**Crystals with the bcc structure: calculated Fermi velocity and density of states near the Fermi level**

Using Elk 10.4.9 at the PBE+SOC level, we calculated the Fermi velocity and density of states near the Fermi level of 9 crystals with the bcc structure. The results are tabulated below. Before these calculations, all structures had been relaxed with PBEsol.

| crystal | mean Fermi velocity (×10⁵ m/s) | DOS within 0.2 eV of the Fermi level (states/eV per atom) |
|---|---|---|
| Ti | 3.12 | 2.178 |
| V | 4.05 | 1.738 |
| Nb | 5.72 | 1.472 |
| Ta | 5.96 | 1.355 |
| Rb | 7.34 | 0.887 |
| Mo | 8.03 | 0.609 |
| Sb | 14.33 | 0.590 |
| W | 7.95 | 0.429 |
| Ag | 13.78 | 0.281 |

The density of states near the Fermi level and the Fermi velocity broadly move in opposite directions: crystals with a higher density of states near the Fermi level mostly show a lower Fermi velocity. Mo and W go against this tendency. Mo has the higher density of states near the Fermi level (0.609 states/eV per atom against 0.429 states/eV per atom), yet its Fermi velocity is higher (8.03 ×10⁵ m/s against 7.95 ×10⁵ m/s).